The table below lists change in volume per atom, substitution energy and distance to the site's neighbours for 9 bismuth-doped crystals. All values are calculated, using MACE-MPA-0 in MACE.

```json
[
  {"crystal": "Si3N4", "crystal structure": "I-43d", "defect": "Bi-doped, cell of 28 atoms", "change in volume (%)": 6.6, "substitution energy (eV)": 6.064, "mean distance to neighbours (Å)": 2.199},
  {"crystal": "SiGe5N8", "crystal structure": "R-3m", "defect": "Bi-doped, cell of 28 atoms", "change in volume (%)": 6.1, "substitution energy (eV)": 3.090, "mean distance to neighbours (Å)": 2.142},
  {"crystal": "SiO2", "crystal structure": "C2/c", "defect": "Bi-doped, cell of 24 atoms", "change in volume (%)": 5.8, "substitution energy (eV)": 6.913, "mean distance to neighbours (Å)": 2.140},
  {"crystal": "ZrGeO4", "crystal structure": "I4_1/a", "defect": "Bi-doped, cell of 24 atoms", "change in volume (%)": 5.4, "substitution energy (eV)": 3.140, "mean distance to neighbours (Å)": 2.131},
  {"crystal": "MoN", "crystal structure": "P6_3/mmc", "defect": "Bi-doped, cell of 32 atoms", "change in volume (%)": 3.3, "substitution energy (eV)": 5.102, "mean distance to neighbours (Å)": 2.397},
  {"crystal": "SnSiO4", "crystal structure": "Cmmm", "defect": "Bi-doped, +2% biaxial strain in the (001) plane, cell of 24 atoms", "change in volume (%)": 2.0, "substitution energy (eV)": 3.072, "mean distance to neighbours (Å)": 2.178},
  {"crystal": "ZnSnO3", "crystal structure": "C2/m", "defect": "Bi-doped, cell of 30 atoms", "change in volume (%)": 1.5, "substitution energy (eV)": 2.128, "mean distance to neighbours (Å)": 2.294},
  {"crystal": "Cu2Sb", "crystal structure": "P4/nmm", "defect": "Bi-doped, cell of 24 atoms", "change in volume (%)": 1.1, "substitution energy (eV)": 0.356, "mean distance to neighbours (Å)": 2.854},
  {"crystal": "FeSb3", "crystal structure": "Im-3", "defect": "Bi-doped, cell of 32 atoms", "change in volume (%)": 0.5, "substitution energy (eV)": 0.358, "mean distance to neighbours (Å)": 2.622}
]
```

Bi-doped Cu2Sb has the lowest substitution energy here, 0.356 eV. At the other end is Bi-doped SiO2, with 6.913 eV. Crystals with a higher substitution energy mostly have a larger change in volume per atom as well. It's a tendency, not a rule. The trend breaks for Bi-doped MoN and Bi-doped SiGe5N8. Their substitution energies are 5.102 eV and 3.090 eV, their changes in volume per atom 3.3 % and 6.1 %. So Bi-doped MoN has the higher substitution energy but a smaller change in volume per atom. Of these crystals, 4 contain silicon. Their mean substitution energy is 4.785 eV, against 2.217 eV for the rest. Bi-doped SiGe5N8 and Bi-doped SnSiO4 are close in substitution energy (3.090 eV, 3.072 eV) but not in change in volume per atom (6.1 %, 2.0 %).

The defects are neutral. Their energies are for atoms exchanged with the pure elements.